We look at the formation energy and estimated Vickers hardness of 7 crystals of space group R3m that contain phosphorus. The numbers are calculated, not measured. The method is SevenNet-l3i5, and the program is SevenNet 0.13.0.

```
crystal    formation energy (eV/atom)  estimated Vickers hardness (GPa)
Al5SbAs3P                       −0.44                              4.49
Ga5SbAs3P                       −0.30                              4.37
In7As3P4                        −0.22                              4.15
In2SbP                          −0.13                              2.85
In5SbAs3P                       −0.19                              3.08
In4AsP2N                        −0.03                              4.16
Ga5AsP4                         −0.40                              5.58
```

A higher formation energy usually means a lower estimated Vickers hardness in this table. The link is a tendency, not an exact one. In4AsP2N and In5SbAs3P do not fit the tendency. In4AsP2N has a higher formation energy (−0.03 eV/atom, against −0.19 eV/atom for In5SbAs3P). Its estimated Vickers hardness is higher all the same (4.16 GPa, against 3.08 GPa). The range of the formation energy runs from −0.44 eV/atom for Al5SbAs3P to −0.03 eV/atom for In4AsP2N.